## Calculated formation energy and volume per atom of crystals that contain hafnium

The table lists the formation energy and volume per atom of 7 crystals that contain hafnium. All values were calculated with SevenNet-l3i5 in SevenNet.

```
crystal	structure	formation energy (eV/atom)	volume per atom (Å³)
Mg2HfSiAs4	I-4	-0.3915	26.223
ScHf5	P-62m	-0.0281	22.706
HfS2	fluorite	-1.3050	20.173
HfO2	I4_1/amd	-3.5576	14.158
HfTi3O8	C222	-3.1632	12.351
Mg4ZrHfO8	C2/m	-2.9679	12.137
ZrHfO4	P2_12_12_1	-3.4414	11.972
```

ScHf5 has the highest formation energy, at -0.0281 eV/atom, and HfO2 the lowest, at -3.5576 eV/atom. The volume per atom and the formation energy tend to rise together. The tendency does not hold for HfO2 and Mg4ZrHfO8. Although the volume per atom of HfO2 is larger (14.158 Å³ against 12.137 Å³), its formation energy is lower (-3.5576 eV/atom against -2.9679 eV/atom). The 4 crystals that contain oxygen have a mean formation energy of -3.2825 eV/atom. The others have a mean of -0.5749 eV/atom.